Below are formation energy, band gap and volume per atom of 12 crystals of space group P2. The values come from r2SCAN calculations run in the unnamed code. Mean atomic mass is not a calculated result. It follows from the formula.

```
crystal,mean atomic mass (u),formation energy (eV/atom),band gap (eV),volume per atom (Å³)
Sc2TaNbO8,41,-3.43,4.185,11.6
ZrHfTi2O8,41,-3.51,3.273,12.8
SiSn3O8,43,-2.03,2.473,10.7
HfTi2SnO8,43,-3.03,3.545,12.7
HfSiO4,45,-3.23,5.276,15.3
Y2Sc2AlIn3N8,47,-1.07,1.708,12.4
ZrSn3O8,48,-2.30,3.135,12.0
Zn6TeSe3S2,68,-0.64,1.003,20.5
In3Ag5O4,79,-0.35,0.000,18.9
Cd6TeSe3S2,92,-0.64,0.532,25.4
Mn2Fe2Ni7Pt5,100,-0.32,0.000,12.8
Hg6TeSe3S2,136,-0.19,0.890,27.5
```

- In most pairs of crystals, the one with the higher mean atomic mass also has the larger volume per atom.
- Compare ZrSn3O8 and ZrHfTi2O8: mean atomic mass is 48 u and 41 u, volume per atom is 12.0 Å³ and 12.8 Å³. So ZrSn3O8 has the higher mean atomic mass but the smaller volume per atom.
- Mean volume per atom: 24.5 Å³ for the 3 crystals that contain selenium, 13.2 Å³ for the rest.
- Down the group, volume per atom rises at each step: Zn6TeSe3S2 20.5 Å³, Cd6TeSe3S2 25.4 Å³, Hg6TeSe3S2 27.5 Å³.